Here is a table of 12 carbon-doped crystals with their substitution energy, maximum gap near the Fermi level and distance to the site's neighbours, all calculated with PBEsol in VASP.

```
crystal     crystal structure                     defect  substitution energy (eV)  max. gap near the Fermi level (eV)  mean distance to neighbours (Å)
Sn3N4                    P31c  C-doped, cell of 28 atoms                     3.038                                0.33                            2.103
Sc2Al3InN6               P31m  C-doped, cell of 36 atoms                     4.200                                2.08                            2.085
InAlN2                   P3m1  C-doped, cell of 36 atoms                     3.966                                1.02                            2.043
Ga2AsP                    R3m  C-doped, cell of 32 atoms                     2.376                                0.71                            2.031
Hf3Ge3N8                   R3  C-doped, cell of 28 atoms                     2.268                                0.77                            2.015
Al2Ga3As5                  Cm  C-doped, cell of 30 atoms                     2.145                                1.06                            2.004
Ga5BP6                   P3m1  C-doped, cell of 36 atoms                     2.001                                0.46                            1.985
GaN                  wurtzite  C-doped, cell of 36 atoms                     3.747                                1.77                            1.952
Si3Ge3N8                 R-3m  C-doped, cell of 28 atoms                     3.690                                0.81                            1.951
GaAlN2                  P-4m2  C-doped, cell of 32 atoms                     4.455                                2.45                            1.950
Ge3N4                   I-43d  C-doped, cell of 28 atoms                     2.522                                0.71                            1.900
Si3Sn3N8                  P-6  C-doped, cell of 28 atoms                     3.681                                0.57                            1.834
```

Comparing the maximum gap near the Fermi level with the distance to the site's neighbours across the table, no obvious trend shows up.

All defects here are neutral. Their energies refer to atoms exchanged with the pure elements.